Using UPET, the volume per atom, longitudinal speed of sound, minimum optical phonon frequency and Debye temperature of 7 crystals of space group Pmm2 were calculated with PET-OMat-S. The results are tabulated below.

```
crystal	volume per atom (Å³)	longitudinal speed of sound (km/s)	min. optical phonon at Γ (cm⁻¹)	elastic Debye temperature (K)
Ta2NbVN4	10.46	7.5	179.2	668.95
NiIrRu2	13.35	5.7	117.5	424.19
NiPdSiGe	13.87	5.1	102.4	348.92
NiPtW2	14.60	4.7	73.2	322.24
FeCuAuPt	14.49	4.0	74.7	264.63
ScCuTeS	22.18	3.6	86.6	247.01
HfTiCuBi3	22.93	3.3	49.0	205.93
```

Ta2NbVN4 shows the highest Debye temperature of the table and HfTiCuBi3 the lowest. Without exception, the crystals follow the same order in longitudinal speed of sound as in Debye temperature. Among the listed crystals, 3 contain copper. Their mean Debye temperature is 239.19 K, compared with 441.08 K for the rest.